We ran PBEsol calculations in the unnamed code for 10 films with (100) faces and report their surface energy, mean nearest-neighbour distance and work function in the following table.

```
crystal        crystal structure    film  surface energy (J/m²)  mean nearest-neighbour distance (Å)  work function (eV)
CuAg2Sn(100)              Pmn2_1   6.9 Å                  0.851                                 2.78               4.549
Pt4SiGe(100)                C2/m   6.6 Å                  1.325                                 2.40               5.059
CoNi2Si6(100)               Immm   5.7 Å                  1.766                                 2.29               4.930
BaPt4Si4(100)               I4/m   4.2 Å                  1.261                                 2.46               4.561
ThFe2Si2(100)             I4/mmm   8.0 Å                  2.388                                 2.38               4.330
NiPdSi2(100)              Pmn2_1  11.9 Å                  1.789                                 2.30               4.754
CaCo2Si2(100)             I4/mmm   9.6 Å                  2.037                                 2.37               4.167
Ta2CN(100)                  Imm2   7.4 Å                  3.144                                 2.12               4.406
TaNbP2(100)                 Imm2   8.3 Å                  3.053                                 2.46               4.667
In3Ru(100)              P4_2/mnm  14.0 Å                  1.548                                 2.65               4.097
```

Of all entries, Pt4SiGe(100) has the largest work function (5.059 eV), while In3Ru(100) has the smallest (4.097 eV). Sorting by the surface energy does not put the work function in any recognisable order here.